For 8 films that contain germanium, the work function and density of states near the Fermi level were calculated with MS2. The program used was GPAW 26.7.0. The table below shows the results. All structures had first been relaxed with PBE. The properties were then calculated with another method.

| crystal | crystal structure | film | work function (eV) | DOS within 0.2 eV of the Fermi level (states/eV per atom) |
|---|---|---|---|---|
| CoPtSiGe(100) | P2_1 | 4.8 Å | 4.8 | 0.813 |
| WGe2(001) | I4/mmm | 16.6 Å | 4.7 | 0.631 |
| NiPdGe2(100) | Pmn2_1 | 7.1 Å | 4.6 | 0.473 |
| ZrPtGe2(100) | Pmn2_1 | 6.2 Å | 4.4 | 0.480 |
| W2Si3Ge(010) | Amm2 | 9.2 Å | 4.4 | 0.529 |
| TiGe2(100) | Fddd | 6.3 Å | 4.1 | 0.819 |
| NaAlGe(100) | P4/nmm | 10.5 Å | 3.5 | 0.175 |
| HfVGe(001) | – | 7 Å, Ge at the surface | 3.3 | 0.737 |

The largest work function in the table belongs to CoPtSiGe(100) (4.8 eV), and the smallest to HfVGe(001) (3.3 eV). There is no clear trend linking the density of states near the Fermi level to the work function in this set of crystals.